Distance to the site's neighbours, substitution energy and maximum gap near the Fermi level of tin-doped crystals

For 9 tin-doped crystals, we calculated the distance to the site's neighbours, substitution energy and maximum gap near the Fermi level with r2SCAN as implemented in VASP.

| crystal | crystal structure | defect | mean distance to neighbours (Å) | substitution energy (eV) | max. gap near the Fermi level (eV) |
|---|---|---|---|---|---|
| Ga2InN3 | P6_3mc | Sn-doped, cell of 36 atoms | 2.1144 | 2.2 | 0.540 |
| BaCd2P2 | P-3m1 | Sn-doped, cell of 30 atoms | 2.8335 | 1.9 | 0.615 |
| Al2SbAs | R3m | Sn-doped, cell of 28 atoms | 2.6109 | 1.4 | 0.634 |
| MnGa2S4 | I-4 | Sn-doped, cell of 35 atoms | 2.5635 | 1.9 | 1.029 |
| ZrCoSb | half-Heusler | Sn-doped, cell of 24 atoms | 2.6535 | 1.2 | 1.080 |
| GaP | wurtzite | Sn-doped, cell of 36 atoms | 2.5280 | 2.1 | 1.405 |
| LiNbO3 | R3c | Sn-doped, cell of 40 atoms | 2.3975 | 5.2 | 1.972 |
| Na3SbO4 | P-43n | Sn-doped, cell of 32 atoms | 1.9675 | 2.5 | 2.812 |
| ScAl2GaO6 | R3 | Sn-doped, cell of 40 atoms | 2.1912 | 6.4 | 3.205 |

- On the whole, the distance to the site's neighbours and the substitution energy move in opposite directions, with a larger distance to the site's neighbours mostly matching a lower substitution energy.
- Sn-doped LiNbO3 and Sn-doped Ga2InN3 run against this tendency. Sn-doped LiNbO3 has the larger distance to the site's neighbours of the two (2.3975 Å against 2.1144 Å), yet its substitution energy is higher (5.2 eV against 2.2 eV).
- The same kind of deviation occurs for Sn-doped ScAl2GaO6 and Sn-doped Na3SbO4. Sn-doped ScAl2GaO6 shows the larger distance to the site's neighbours of the two, 2.1912 Å compared with 1.9675 Å. Its substitution energy is still higher than that of Sn-doped Na3SbO4, 6.4 eV compared with 2.5 eV.
- The 3 crystals that contain oxygen have a mean distance to the site's neighbours of 2.1854 Å, compared with 2.5506 Å for the others.
- Sn-doped BaCd2P2 shows the largest distance to the site's neighbours, 2.8335 Å. At the other end, Sn-doped Na3SbO4 has the smallest distance to the site's neighbours, 1.9675 Å.